Exercise: mean nearest-neighbour distance and surface energy for films with (111) faces

Below are 8 films with (111) faces. For each one the mean nearest-neighbour distance and surface energy were calculated with PET-MAD-S 1.6, using UPET.

```
crystal,crystal structure,film,mean nearest-neighbour distance (Å),surface energy (J/m²)
BaCl2(111),fluorite,4.3 Å,3.1981,0.24
Pt3Rh(111),Cu3Au type,4.5 Å,2.6709,1.87
HfIr3(111),Cu3Au type,6.8 Å,2.7326,2.84
Nb(111),bcc,5.7 Å,2.6830,2.66
Au3Pd(111),Cu3Au type,7.0 Å,2.8614,1.08
VIr3(111),Cu3Au type,4.4 Å,2.4938,2.64
InPt3(111),Cu3Au type,11.5 Å,2.7980,1.40
Ag(111),fcc,12.0 Å,2.9008,0.92
```

As a rule, the mean nearest-neighbour distance is smaller in the crystals whose surface energy is higher. The rule is not strict. HfIr3(111) has a higher surface energy than Pt3Rh(111) (2.84 J/m² against 1.87 J/m²). Yet its mean nearest-neighbour distance is larger: 2.7326 Å against 2.6709 Å. HfIr3(111) has the highest surface energy in the table, 2.84 J/m². The lowest surface energy belongs to BaCl2(111), with 0.24 J/m².